### Point defects in crystals that contain hafnium: density of states near the Fermi level, distance to the site's neighbours and change in volume per atom

The 8 point defects in crystals that contain hafnium in the table below were treated with PBEsol in the unnamed plane-wave code, and their calculated density of states near the Fermi level, distance to the site's neighbours and change in volume per atom are listed.

```
crystal	crystal structure	defect	DOS within 0.4 eV of the Fermi level (states/eV per atom)	mean distance to neighbours (Å)	change in volume (%)
Zr2Hf3N5	R-3m	25% Sc	0.29	2.258	-0.594
HfNbCN	R3m	O-doped, cell of 28 atoms	0.35	2.341	-0.018
Zr2HfN3	C2/m	5.56% O	0.33	2.347	0.113
HfTaN2	Amm2	16.7% Zr	0.32	2.250	0.246
HfNb3Mo2N6	P3m1	4.17% O	0.42	2.274	0.491
HfN	rock salt	Sn-doped, cell of 54 atoms	0.28	2.250	0.692
HfTi7Si8	Pm	6.25% Al	0.41	2.628	0.799
Zr2HfTi3N6	Cm	8.33% S	0.37	2.403	4.386
```

Broadly speaking, the distance to the site's neighbours follows the density of states near the Fermi level: where one is higher, the other is usually larger. HfNb3Mo2N6 with 4.17% O and Zr2HfN3 with 5.56% O depart from this pattern: with 0.42 states/eV per atom against 0.33 states/eV per atom, HfNb3Mo2N6 with 4.17% O has the higher density of states near the Fermi level, yet its distance to the site's neighbours of 2.274 Å is smaller than the 2.347 Å found for Zr2HfN3 with 5.56% O. Of the crystals considered, HfNb3Mo2N6 with 4.17% O has the highest density of states near the Fermi level, at 0.42 states/eV per atom, whereas Sn-doped HfN, at 0.28 states/eV per atom, has the lowest.